# Surface energy and electron affinity of films with (010) faces that contain arsenic

The table below lists 8 films with (010) faces that contain arsenic with their surface energy and electron affinity, all calculated with r2SCAN in VASP.

```
crystal            crystal structure    film  surface energy (J/m²)  electron affinity (eV)
Al2Ga2AsP3(010)                   Cm   9.8 Å                    0.9                     4.4
AlGaAsP(010)                      Cm  17.7 Å                    0.9                     4.2
GaIn2SbAs2(010)                 Imm2   6.4 Å                    0.6                     4.2
Ga3In3Sb2As4(010)                 Cm  19.2 Å                    0.6                     4.2
Al4GaSb4As(010)                   Cm   8.7 Å                    0.6                     4.1
Ga2InAs3(010)                 Cmc2_1   7.1 Å                    0.6                     3.8
GaIn4Sb3As2(010)                  Cm   8.9 Å                    0.4                     3.8
Tl3AsSe2S(010)                    Cm   9.6 Å                    0.2                     3.2
```

For the electron affinity, the two extremes are Al2Ga2AsP3(010), at 4.4 eV, and Tl3AsSe2S(010), at 3.2 eV. There is a general tendency for the surface energy to be higher in crystals whose electron affinity is larger. The mean electron affinity is 4.2 eV among the 3 crystals that contain aluminium and 3.8 eV among the rest.